## Films with (001) faces: surface energy, ionisation energy and minimum direct gap

Listed here are surface energy, ionisation energy and minimum direct gap for 14 films with (001) faces. They were obtained from calculations with the unnamed plane-wave code at the HSE06 level.

```
crystal	crystal structure	film	surface energy (J/m²)	ionisation energy (eV)	minimum direct gap (eV)
Ba2SrS3(001)	Immm	13.2 Å	0.7	4.3	3.03
LaBiO4(001)	C2/c	8.3 Å	1.0	6.7	2.42
TaGaO4(001)	P2/c	5.0 Å	1.3	8.1	4.65
Bi2SO2(001)	Pnnm	7.6 Å	0.4	5.4	2.56
Ag2SO3(001)	P2_1/c	9.4 Å	0.2	6.7	4.33
ZnGeO3(001)	Pnma	5.0 Å	1.1	7.6	3.42
ZnMoO4(001)	P2/c	9.7 Å	0.5	8.9	4.80
AlSiP3(001)	Pnma	6.1 Å	0.4	5.6	2.11
SrGeF6(001)	Fm-3m	12.6 Å	0.3	10.4	8.17
LaAs2(001)	P2_1/c	15.2 Å	1.0	3.8	0.82
NbGaO4(001)	P2/c	12.4 Å	1.3	7.9	4.30
Li2O(001)	Pnma	5.8 Å	0.5	4.5	3.59
Ag2SeO4(001)	Fddd	15.7 Å	0.3	7.4	2.54
BaTiS4(001)	C2/c	11.1 Å	0.2	5.8	2.43
```

- A larger minimum direct gap mostly goes with a higher ionisation energy in this set.
- A counterexample is Li2O(001) against LaBiO4(001): its minimum direct gap is larger (3.59 eV against 2.42 eV), but its ionisation energy of 4.5 eV is lower than the 6.7 eV of LaBiO4(001).
- Of the crystals listed, SrGeF6(001) has the highest ionisation energy, at 10.4 eV, and LaAs2(001) the lowest, at 3.8 eV.